## Overview of lattice parameter c, elastic constant C44, mean nearest-neighbour distance and elastic constant C11 in crystals with the wurtzite structure

The lattice parameter c, elastic constant C44, mean nearest-neighbour distance and elastic constant C11 shown here for 9 crystals with the wurtzite structure come from PBEsol+D3(BJ) calculations run in SIESTA.

| crystal | c (Å) | C44 (GPa) | mean nearest-neighbour distance (Å) | C11 (GPa) |
|---|---|---|---|---|
| SiC | 5.046 | 150 | 1.882 | 506.2 |
| GeC | 5.304 | 117 | 1.974 | 404.6 |
| GaN | 5.179 | 85 | 1.943 | 330.4 |
| GaP | 6.308 | 41 | 2.347 | 162.4 |
| GaAs | 6.559 | 34 | 2.443 | 133.8 |
| InP | 6.794 | 26 | 2.536 | 114.7 |
| ZnTe | 7.017 | 16 | 2.623 | 83.6 |
| HgTe | 7.448 | 9 | 2.798 | 66.9 |
| CdTe | 7.444 | 10 | 2.783 | 62.5 |

Elastic constant C44 ranges from 9 GPa for HgTe to 150 GPa for SiC. Where the elastic constant C11 is higher, the elastic constant C44 tends to be higher too. One exception is HgTe: its elastic constant C11 is higher than that of CdTe (66.9 GPa against 62.5 GPa), yet its elastic constant C44 is lower (9 GPa against 10 GPa). The series ZnTe 16 GPa, CdTe 10 GPa, HgTe 9 GPa changes one element down a group, and each step lowers the elastic constant C44. The 3 crystals that contain tellurium have a mean elastic constant C44 of 12 GPa, the others one of 76 GPa.